The table lists 11 crystals of space group P-31m that contain germanium. For each, the lattice parameter a and maximum atomic spin moment come from PBE calculations run in VASP.

```
crystal      a (Å)  max. spin moment of an atom (μB)
Sc10FeGe6Sn  8.295                               2.1
Hf8Ti2FeGe7  8.172                               1.5
Nb8V2Ge7     7.789                               0.0
V10Ge6B      7.301                               0.0
V8Mn2Ge6C    7.259                               1.1
Cr10Ge6B     7.148                               1.3
Mn4FeGe3     7.137                               3.1
V3MnFeGe3    7.129                               2.1
Mn4CoGe3     7.119                               3.0
V4Co6Ge6B    7.075                               0.9
Co10Ge6B     6.788                               0.6
```

I see no clear link between the maximum atomic spin moment and the lattice parameter a here. Of the crystals in the table, Sc10FeGe6Sn has the largest lattice parameter a, 8.295 Å, and Co10Ge6B the smallest lattice parameter a, 6.788 Å. Averaged over the 3 crystals that contain cobalt, the lattice parameter a is 6.994 Å, against 7.529 Å for the rest.